Table of distance to the site's neighbours and change in volume per atom for tellurium-doped crystals that contain sulfur

Each row holds one of 12 tellurium-doped crystals that contain sulfur. The columns give distance to the site's neighbours and change in volume per atom. The values come from calculations with Stillinger-Weber in LAMMPS 22 Jul 2025.

| crystal | crystal structure | defect | mean distance to neighbours (Å) | change in volume (%) |
|---|---|---|---|---|
| Cd4Hg2Se5S | P3m1 | Te-doped, cell of 36 atoms | 2.748 | 1.1 |
| Cd6Se5S | P3m1 | Te-doped, cell of 36 atoms | 2.741 | 1.2 |
| CdHg2Se2S | Cmc2_1 | Te-doped, cell of 36 atoms | 2.739 | 1.7 |
| HgS | zinc blende | Te-doped, cell of 32 atoms | 2.738 | 1.8 |
| CdHgSeS | R3m | Te-doped, cell of 28 atoms | 2.734 | 1.5 |
| Cd2SeS | P3m1 | Te-doped, cell of 36 atoms | 2.725 | 1.2 |
| CdS | zinc blende | Te-doped, cell of 32 atoms | 2.712 | 2.0 |
| Zn2HgSeS2 | P3m1 | Te-doped, cell of 36 atoms | 2.707 | 1.2 |
| ZnCdSeS | R3m | Te-doped, cell of 28 atoms | 2.650 | 1.6 |
| CdZnS2 | P3m1 | Te-doped, cell of 36 atoms | 2.637 | 2.3 |
| Zn3HgSe2S2 | Pmm2 | Te-doped, cell of 32 atoms | 2.602 | 2.3 |
| ZnS | R3m | Te-doped, cell of 30 atoms | 2.575 | 3.3 |

The change in volume per atom is largest for Te-doped ZnS (3.3 %). It is smallest for Te-doped Cd4Hg2Se5S (1.1 %). The distance to the site's neighbours and the change in volume per atom tend to move in opposite directions in this table. Compare Te-doped CdHg2Se2S with Te-doped Zn2HgSeS2. The distance to the site's neighbours of Te-doped CdHg2Se2S is larger: 2.739 Å against 2.707 Å. The change in volume per atom of Te-doped CdHg2Se2S is larger: 1.7 % against 1.2 %. Crystals that contain selenium number 8. Their change in volume per atom averages 1.5 %. The rest average 2.4 %.